Calculated defect formation energy and maximum gap near the Fermi level of point defects in crystals that contain sulfur

The following table gives calculated defect formation energy and maximum gap near the Fermi level for 7 point defects in crystals that contain sulfur. The calculations used HSE06 as implemented in VASP.

```
crystal      crystal structure                                             defect  defect formation energy (eV)  max. gap near the Fermi level (eV)
Zn7Te4S3                  Imm2          S vacancy (site 2 of 2), cell of 27 atoms                         3.438                                 1.7
Zn3Cd4SeS6                 R3m                  Cd interstitial, cell of 43 atoms                         2.626                                 1.7
Ba2ZrTe2S2              I4/mmm                  Te interstitial, cell of 36 atoms                         1.448                                 0.8
ZnHgS2                     R3m                Hg-on-Zn antisite, cell of 28 atoms                         1.357                                 1.3
Mg3Cd3Te2S4                 Pm  Cd-on-Mg antisite (site 1 of 3), cell of 48 atoms                         1.331                                 1.8
Cd2SeS                   I-42d                  He interstitial, cell of 41 atoms                         0.510                                 1.9
Pb7TeSeS5                  R3m   Se-on-S antisite (site 3 of 5), cell of 42 atoms                        −0.108                                 0.9
```

The He interstitial in Cd2SeS shows the largest maximum gap near the Fermi level in the table (1.9 eV), while the Te interstitial in Ba2ZrTe2S2 shows the smallest maximum gap near the Fermi level (0.8 eV). In these crystals, the maximum gap near the Fermi level and the defect formation energy do not appear to be related in any clear way. The 3 crystals that contain cadmium have a mean maximum gap near the Fermi level of 1.8 eV. For the others, the mean is 1.2 eV. Each defect is neutral, and its energy is calculated for atoms exchanged with the pure elements.